Calculated volume per atom and density of crystals that contain palladium

Listed here are the volume per atom and density of 11 crystals that contain palladium, as obtained from EAM calculations run in LAMMPS 22 Jul 2025. Mind that the mean atomic mass is not calculated here. It is fixed by the chemical formula.

| crystal | structure | volume per atom (Å³) | density (g/cm³) | mean atomic mass (u) |
|---|---|---|---|---|
| FePd3Pt4 | P-4m2 | 14.4 | 16.711 | 144.43 |
| CoNiPd2Pt2 | P2_1/m | 13.5 | 14.769 | 120.10 |
| AgPd | WC type | 15.8 | 11.279 | 107.15 |
| Co2PdPt | Cmmm | 13.0 | 13.443 | 104.84 |
| CuAgPd2 | Heusler | 14.9 | 10.719 | 96.06 |
| MgPd3 | Cu3Au type | 16.0 | 8.909 | 85.89 |
| Co3NiPd4 | R-3m | 13.2 | 10.392 | 82.65 |
| Fe2Ni4PdPt | Pmmm | 11.9 | 11.277 | 81.00 |
| FeCo2Pd2 | R3m | 12.9 | 9.962 | 77.31 |
| Co2Pd | P-6m2 | 12.6 | 9.888 | 74.76 |
| CoNiPd | P-6m2 | 12.6 | 9.861 | 74.68 |

The volume per atom ranges from 11.9 Å³ for Fe2Ni4PdPt to 16.0 Å³ for MgPd3. As a rule, the volume per atom is larger where the mean atomic mass is higher, though the rule is not strict. Compare CoNiPd2Pt2 with MgPd3. The mean atomic mass of CoNiPd2Pt2 is higher (120.10 u against 85.89 u), while its volume per atom is smaller (13.5 Å³ against 16.0 Å³), contrary to the tendency. Likewise, FePd3Pt4 does not follow the tendency when set beside AgPd. Although FePd3Pt4 has a higher mean atomic mass than AgPd (144.43 u and 107.15 u), its volume per atom is smaller, at 14.4 Å³ against 15.8 Å³ for AgPd. The 6 crystals that contain cobalt have a mean volume per atom of 13.0 Å³. For the others, the mean is 14.6 Å³.